Each of the 6 crystals that contain tungsten in the table was calculated with r2SCAN in the unnamed plane-wave code, and the rows give the resulting formation energy, basal-plane phonon-limited resistivity at 300 K and basal-plane product of resistivity and mean free path.

```
crystal,structure,formation energy (eV/atom),basal-plane phonon-limited resistivity at 300 K (μΩ cm),basal-plane product of resistivity and mean free path (×10⁻¹⁶ Ω m²)
TaW2C3,P-6m2,-0.257,20,10.62
TaWC,P3m1,-0.397,13,11.60
VW2,I4/mmm,-0.098,5,8.06
TaW2,CdI2 type,-0.083,4,9.12
VW2N3,R32,-0.645,19,7.08
TiCuW,P4/nmm,-0.131,12,10.00
```

No crystal here exceeds TaW2 in formation energy, which reaches -0.083 eV/atom, and none falls below VW2N3, which comes to -0.645 eV/atom. Crystals with a higher basal-plane phonon-limited resistivity at 300 K tend to have a lower formation energy. The basal-plane phonon-limited resistivity at 300 K of TaW2C3 is higher than that of TaWC, 20 μΩ cm compared with 13 μΩ cm, and still its formation energy is higher: -0.257 eV/atom for TaW2C3, -0.397 eV/atom for TaWC.